Computed values of the distance to the site's neighbours and substitution energy are given for 18 lead-doped crystals. We used PET-OMat-S within UPET 0.3.1.

```
crystal     crystal structure                      defect  mean distance to neighbours (Å)  substitution energy (eV)
Sc2GaInO6                  R3  Pb-doped, cell of 40 atoms                            2.288                      3.05
ScZnGaO4                  R3m  Pb-doped, cell of 28 atoms                            2.358                      7.21
Na2TaO3                  C2/m  Pb-doped, cell of 36 atoms                            2.511                      4.12
NaF                 rock salt  Pb-doped, cell of 32 atoms                            2.531                      4.19
AlB2P3                   P3m1  Pb-doped, cell of 24 atoms                            2.547                      3.02
NaLiNb2O6                  R3  Pb-doped, cell of 40 atoms                            2.548                      2.49
GaP               zinc blende  Pb-doped, cell of 32 atoms                            2.617                      1.92
AlP               zinc blende  Pb-doped, cell of 32 atoms                            2.626                      2.22
FeNi3              Cu3Au type  Pb-doped, cell of 32 atoms                            2.637                      2.13
SnS2                 I4_1/amd  Pb-doped, cell of 24 atoms                            2.714                      1.22
Ga3In3As5P                 R3  Pb-doped, cell of 48 atoms                            2.722                      0.99
GaAl3As4                  R3m  Pb-doped, cell of 32 atoms                            2.735                      1.77
AlIn2SbP2               I-4m2  Pb-doped, cell of 30 atoms                            2.816                      1.02
Hf2Ru2AsP                 P-6  Pb-doped, cell of 36 atoms                            2.840                      3.02
Al3Ru2                 I4/mmm  Pb-doped, cell of 25 atoms                            2.885                      2.85
Al7Cu                    P2/m  Pb-doped, cell of 32 atoms                            2.995                      1.59
Nb3Ga                   Pm-3n  Pb-doped, cell of 32 atoms                            3.015                      1.14
NaBiTe2                  R-3m  Pb-doped, cell of 28 atoms                            3.262                      0.02
```

We observe an inverse trend between the distance to the site's neighbours and the substitution energy. Exceptions may occur. Compare Pb-doped Hf2Ru2AsP with Pb-doped GaP. The distance to the site's neighbours is larger for Pb-doped Hf2Ru2AsP (2.840 Å against 2.617 Å). The substitution energy is higher for Pb-doped Hf2Ru2AsP (3.02 eV against 1.92 eV). We separate the 4 crystals that contain oxygen from the rest. Their mean distance to the site's neighbours is 2.426 Å, against 2.782 Å for the others. Pb-doped NaBiTe2 has the largest distance to the site's neighbours in the table, at 3.262 Å. Pb-doped Sc2GaInO6 has the smallest, at 2.288 Å.